Listed below are 13 crystals of space group Cm that contain sulfur with their bulk modulus, longitudinal speed of sound and formation energy, as obtained from MACE-MPA-0+D3(BJ) calculations in MACE.

| crystal | bulk modulus (GPa) | longitudinal speed of sound (km/s) | formation energy (eV/atom) |
|---|---|---|---|
| Cd4Te2SeS | 43.76 | 3.31 | -0.463 |
| ZrHfSN2 | 165.62 | 5.57 | -1.762 |
| La4C4SO3 | 75.49 | 4.49 | -1.741 |
| Zr3Hf3S2N6O | 168.07 | 5.64 | -1.881 |
| Bi5SbTe4S5 | 34.48 | 2.81 | -0.336 |
| Na4TiZn2SnSe6S2 | 33.00 | 3.43 | -0.901 |
| Li4Sn2S5O | 40.02 | 4.45 | -1.134 |
| Rb2KNaS6 | 20.62 | 3.51 | -0.907 |
| Mg2Cd6TeSe4S3 | 46.64 | 3.67 | -0.752 |
| Lu4S5O | 81.53 | 4.06 | -2.403 |
| Mg2Cd6Te3Se4S | 43.18 | 3.46 | -0.634 |
| AlGa2InS6 | 72.51 | 5.41 | -0.831 |
| Hg7Te5SeS | 38.72 | 2.65 | -0.115 |

The formation energy ranges from -2.403 eV/atom for Lu4S5O to -0.115 eV/atom for Hg7Te5SeS. For most crystals in the table, a higher formation energy is accompanied by a lower longitudinal speed of sound.

An exception to this tendency is AlGa2InS6: its formation energy is higher than that of Lu4S5O (-0.831 eV/atom against -2.403 eV/atom), yet its longitudinal speed of sound is higher (5.41 km/s against 4.06 km/s). Likewise, a higher formation energy is obtained for Mg2Cd6TeSe4S3 than for Na4TiZn2SnSe6S2 (-0.752 eV/atom against -0.901 eV/atom), while the longitudinal speed of sound of Mg2Cd6TeSe4S3, at 3.67 km/s, is higher than the 3.43 km/s computed for Na4TiZn2SnSe6S2. When the table is divided into the 4 crystals that contain oxygen and the rest, mean values of the formation energy of -1.790 eV/atom and -0.745 eV/atom are found. These calculations give no indication of whether every crystal listed can be made. Some of the crystals exist only on paper.